## Calculated lattice parameter c and band gap of crystals of space group I4mm that contain chlorine

The table below lists the lattice parameter c and band gap of 16 crystals of space group I4mm that contain chlorine, all calculated with r2SCAN in VASP 6.6.1.

```
crystal       c (Å)  band gap (eV)
Rb2KAsClF5    12.85           4.86
LuYCl5F        9.49           4.49
La3BiCl4O4    14.11           4.44
Cs2SiCl5F     10.17           4.32
Rb2KAsCl5F     9.96           3.77
Cs2InAgClF5    9.38           2.50
Li6VBr7Cl     10.91           2.40
Cs2TeICl5     10.56           2.40
Hg2ICl        11.35           2.21
Cs2SnBr5Cl    10.94           1.91
Cs2SnPbBrCl5  11.52           1.57
Cs2SnI4BrCl   11.36           0.76
Rb2SnI4BrCl   10.79           0.76
Cs2NiBrCl5    10.03           0.67
K2WBr5Cl      10.02           0.00
K2WBrCl5      10.05           0.00
```

Close in lattice parameter c (9.96 Å and 10.02 Å), the crystals Rb2KAsCl5F and K2WBr5Cl are far apart in band gap, at 3.77 eV and 0.00 eV. Judging from these values, lattice parameter c and band gap are not related in any evident manner. Averaged over the 8 crystals that contain bromine, the band gap is 1.01 eV. For the remaining crystals the mean is 3.62 eV.